### Formation energy, density, band gap and volume per atom: results for crystals that contain oxygen

We ran PBEsol calculations in VASP for 11 crystals that contain oxygen. The table shows the resulting formation energy, density, band gap and volume per atom.

```
crystal            formation energy (eV/atom)  density (g/cm³)  band gap (eV)  volume per atom (Å³)
NaAlSiO4 (P6_3)                       -2.7811            2.397            4.1                  14.1
CaSc2ZrO6 (I-42m)                     -3.2645            4.378            2.7                  12.0
Na3BiO4 (P2/c)                        -1.4459            5.401            1.1                  13.1
In2O3 (P-42_1c)                       -1.4694            6.013            0.8                  15.3
KLiTa2O6 (Cmmm)                       -2.6996            6.780            2.2                  12.3
YbGdAl2O6 (P-3m1)                     -3.3573            6.856            3.2                  11.6
InCuO2 (P4mm)                         -0.7853            7.330            0.0                  11.9
LuGaO3 (R3m)                          -2.3753            7.675            1.3                  12.7
RuPbO4 (P-42_1m)                      -1.0281            8.324            0.0                  12.4
ZrRuPb2O6 (I4mm)                      -1.8131            8.873            0.0                  13.1
Co2CuPtO4 (P2/c)                      -0.9151            9.247            0.0                   9.9
```

InCuO2 has the highest formation energy, at -0.7853 eV/atom. YbGdAl2O6 has the lowest formation energy, at -3.3573 eV/atom. A larger band gap tends to go with a lower formation energy. The trend fails for Na3BiO4 and ZrRuPb2O6. Na3BiO4 has the larger band gap of the two, 1.1 eV against 0.0 eV. Still, its formation energy is higher, at -1.4459 eV/atom against -1.8131 eV/atom.